# Mean nearest-neighbour distance, Young's modulus and minimum direct gap of crystals of three elements

This table covers 10 crystals of three elements. It shows mean nearest-neighbour distance, Young's modulus and minimum direct gap. Each value is a PBE+D3(BJ) result from Quantum ESPRESSO.

```
crystal  structure  mean nearest-neighbour distance (Å)  Young's modulus (GPa)  minimum direct gap (eV)
ZnH2O2       P-3m1                                1.212                   83.8                     2.76
AlHO2         Pnma                                1.374                  282.6                     5.88
AlOF          Pmmn                                1.856                  128.3                     5.54
AlGaO3         R3m                                1.859                  121.8                     1.98
AlClO         Pmmn                                2.017                   81.8                     5.94
AlIO          Pmmn                                2.159                   76.6                     2.16
SnPbCl6         R3                                2.524                   13.4                     2.61
MgCdCl4       P2/m                                2.541                   27.6                     3.82
CdGeBr6         R3                                2.549                   19.0                     1.40
Cs2HgSe    Heusler                                3.703                   20.3                     1.92
```

Young's modulus spans from 13.4 GPa for SnPbCl6 to 282.6 GPa for AlHO2. So AlHO2 has the highest Young's modulus and SnPbCl6 the lowest Young's modulus. In most cases, the mean nearest-neighbour distance is smaller when the Young's modulus is higher. This is a tendency, not a law. Take AlOF and ZnH2O2. AlOF has the higher Young's modulus, 128.3 GPa against 83.8 GPa. But its mean nearest-neighbour distance is larger, 1.856 Å against 1.212 Å.